Data on crystals of space group Pmc2_1 that contain sulfur: density, band gap and volume per atom

The table below lists the density, band gap and volume per atom of 10 crystals of space group Pmc2_1 that contain sulfur, all calculated with PBE in VASP.

```
crystal    density (g/cm³)  band gap (eV)  volume per atom (Å³)
BiSbS3                5.35            1.2                  26.5
TaNbAg2S6             4.88            0.5                  23.2
CdZnS2                4.37            1.4                  23.0
NaBS2                 1.83            0.4                  22.2
TaNbAu2S6             6.43            0.2                  22.2
Zn2SeS                4.59            1.5                  21.9
MgZnS2                2.95            2.6                  21.6
LiHS                  1.39            3.5                  15.9
BaPbS2O8              5.06            4.3                  14.7
SrPbS2O8              4.93            4.3                  13.7
```

In general, a larger band gap goes along with a smaller volume per atom in this set. BiSbS3 and TaNbAu2S6 go against this: BiSbS3 has the larger band gap of the two (1.2 eV against 0.2 eV), yet its volume per atom is larger (26.5 Å³ against 22.2 Å³).